Crystals that contain fluorine: calculated elastic constant C12, Grüneisen parameter and density

Listed below are 19 crystals that contain fluorine with their elastic constant C12, Grüneisen parameter and density, all calculated with PBEsol using VASP.

| crystal | structure | C12 (GPa) | Grüneisen parameter at 300 K | density (g/cm³) |
|---|---|---|---|---|
| NaHF2 | R-3m | 19 | 1.17 | 2.2 |
| NaF | rock salt | 22 | 1.57 | 2.8 |
| AlF3 | R-3c | -41 | 0.71 | 3.2 |
| RbSrCO3F | P-6m2 | 34 | 1.36 | 3.6 |
| KAgF4 | I4/mcm | 16 | 1.20 | 3.7 |
| CsCaF3 | cubic perovskite | 26 | 1.29 | 4.2 |
| SrF2 | fluorite | 48 | 1.67 | 4.3 |
| BaClF | P4/nmm | 28 | 1.79 | 4.7 |
| CaZnAsF | P4/nmm | 24 | 1.47 | 4.9 |
| Cs2NaInF6 | Fm-3m | 26 | 1.64 | 4.9 |
| SrIF | P4/nmm | 13 | 0.60 | 4.9 |
| KAuF4 | I4/mcm | 18 | 1.24 | 5.0 |
| CsCdF3 | cubic perovskite | 38 | 1.20 | 5.6 |
| BaAgSF | P4/nmm | 35 | 1.95 | 6.1 |
| PbClF | P4/nmm | 47 | 2.42 | 7.3 |
| PbIF | P4/nmm | 22 | 0.73 | 7.5 |
| PbBrF | P4/nmm | 44 | 2.18 | 7.8 |
| IrF3 | R-3c | 33 | 0.75 | 8.5 |
| Ag2F | CdI2 type | 73 | 2.56 | 9.1 |

Most crystals with a larger Grüneisen parameter also show a higher elastic constant C12. Compared with CsCdF3, NaF goes against the tendency. Its Grüneisen parameter is larger (1.57 against 1.20), but its elastic constant C12 is lower (22 GPa against 38 GPa). The Grüneisen parameter ranges from 0.60 for SrIF to 2.56 for Ag2F.